### Calculated lattice parameter a and formation energy for crystals with the spinel structure

The lattice parameter a and formation energy given below for 8 crystals with the spinel structure come from calculations with PBE in SIESTA.

| crystal | a (Å) | formation energy (eV/atom) |
|---|---|---|
| K2MoO4 | 10.0633 | -2.1741 |
| Mg2SiO4 | 8.1780 | -2.8045 |
| Li2MoO4 | 8.5396 | -2.2192 |
| MgIn2O4 | 9.1195 | -1.8779 |
| FeCo2O4 | 8.1552 | -1.1253 |
| Rb2MoO4 | 10.4544 | -2.1535 |
| Na2MoO4 | 9.2301 | -2.1385 |
| ZnRh2O4 | 8.6328 | -0.9633 |

We see no clear connection between the formation energy and the lattice parameter a among these crystals. At one end of the range sits ZnRh2O4, whose formation energy is -0.9633 eV/atom, and at the other end sits Mg2SiO4, with -2.8045 eV/atom.